Calculated density, formation energy, volume per atom and maximum atomic spin moment of crystals of space group C2/m that contain selenium

The table lists the density, formation energy, volume per atom and maximum atomic spin moment of 9 crystals of space group C2/m that contain selenium, calculated with rev-vdW-DF2 in VASP.

| crystal | density (g/cm³) | formation energy (eV/atom) | volume per atom (Å³) | max. spin moment of an atom (μB) |
|---|---|---|---|---|
| HfVSe4 | 6.738 | -0.9731 | 22.4 | 1.19 |
| ScMnSe3 | 4.815 | -0.8150 | 23.2 | 3.48 |
| MoSn2Se6 | 6.135 | -0.3125 | 24.3 | 0.38 |
| MnSbSe3 | 5.723 | -0.2587 | 24.0 | 2.73 |
| CrAsSe3 | 5.347 | -0.2433 | 22.6 | 2.72 |
| CrPSe3 | 4.876 | -0.2340 | 21.8 | 2.75 |
| CrPSe4 | 4.767 | -0.2300 | 23.2 | 2.81 |
| MnAsSe3 | 5.424 | -0.2233 | 22.5 | 2.64 |
| NiPSe3 | 5.138 | -0.1317 | 21.1 | 0.88 |

Density and maximum atomic spin moment tend to run opposite ways: a higher density mostly means a smaller maximum atomic spin moment. MnSbSe3 is an exception: its density is higher than that of NiPSe3 (5.723 g/cm³ against 5.138 g/cm³), yet its maximum atomic spin moment is larger (2.73 μB against 0.88 μB). The density is highest for HfVSe4 and lowest for CrPSe4, at 6.738 g/cm³ and 4.767 g/cm³. Of the crystals, 3 contain phosphorus. Their mean density is 4.927 g/cm³, against 5.697 g/cm³ for the rest.